**Films with (10-10) faces: density of states near the Fermi level and work function**

In this section we look at 10 films with (10-10) faces, whose density of states near the Fermi level and work function were calculated with PBE in SIESTA and are given in the table below. All crystal structures had first been relaxed with LDA, and the calculations were then carried out on those structures.

| crystal | crystal structure | film | DOS within 0.2 eV of the Fermi level (states/eV per atom) | work function (eV) |
|---|---|---|---|---|
| CuSn(10-10) | NiAs type | 10.6 Å | 0.457 | 4.2 |
| TaGeC2(10-10) | P6_3mc | 8.4 Å | 0.301 | 4.1 |
| TiMoN2(10-10) | P-3m1 | 7.3 Å | 0.569 | 3.9 |
| NbMnGe(10-10) | P-62m | 11.0 Å | 0.674 | 3.8 |
| NbSiC2(10-10) | P6_3mc | 8.2 Å | 0.252 | 3.5 |
| Ba2TiNbS6(10-10) | P-3m1 | 17.3 Å | 0.107 | 3.4 |
| TiO(10-10) | P-62m | 11.4 Å | 0.565 | 3.1 |
| Sc2VN3(10-10) | P-3m1 | 10.5 Å | 0.383 | 2.6 |
| RbC8(10-10) | P6/mmm | 12.8 Å | 0.491 | 2.6 |
| ZrTiN2(10-10) | R-3m | 3.6 Å | 0.660 | 2.1 |

- In the table, CuSn(10-10) has the largest work function and ZrTiN2(10-10) the smallest, with values of 4.2 eV and 2.1 eV respectively.
- In this table, the work function and the density of states near the Fermi level show no clear relation to each other.
- Among the crystals, 3 contain nitrogen. Their work function averages 2.9 eV, and that of the others averages 3.5 eV.